For 14 crystals that contain aluminium, we calculated the density of states near the Fermi level and net spin moment per atom with LDA (VWN), using FLEUR MaX-R8.1, and collect the results in the following table. All structures were taken from an earlier relaxation with PBE. The mean atomic mass is given for reference. It depends only on the formula and was not computed.

| crystal | structure | mean atomic mass (u) | DOS within 0.2 eV of the Fermi level (states/eV per atom) | net moment per atom (μB) |
|---|---|---|---|---|
| MnAlAu2 | Heusler | 119 | 0.4 | 1.0 |
| Al2CoRh | P4/mmm | 54 | 0.4 | 0.0 |
| Al2CoPt | P4/mmm | 77 | 0.5 | 0.2 |
| MnAl | P4/mmm | 41 | 0.6 | 1.1 |
| Al2CoNi | P4/mmm | 43 | 0.7 | 0.0 |
| Al3Co2Ni | P-3m1 | 43 | 0.7 | 0.1 |
| NbMn2Al | Heusler | 57 | 0.8 | 0.5 |
| Y2Al3Fe | R-3m | 52 | 0.9 | 0.3 |
| AlCo | R-3m | 43 | 0.9 | 0.6 |
| Sc2Al3Fe | R-3m | 38 | 1.0 | 0.2 |
| La2Al3Fe | R-3m | 69 | 1.0 | 0.3 |
| TiAlCoMo | F-43m | 57 | 1.4 | 0.6 |
| AlCo4Si | P-6m2 | 48 | 1.4 | 0.0 |
| LaPrAl2Si2 | Imm2 | 65 | 2.4 | 0.4 |

The mean atomic mass does not follow the net spin moment per atom in any obvious way here. For the 3 crystals that contain manganese, the mean net spin moment per atom comes to 0.9 μB. The other crystals give a mean of 0.2 μB.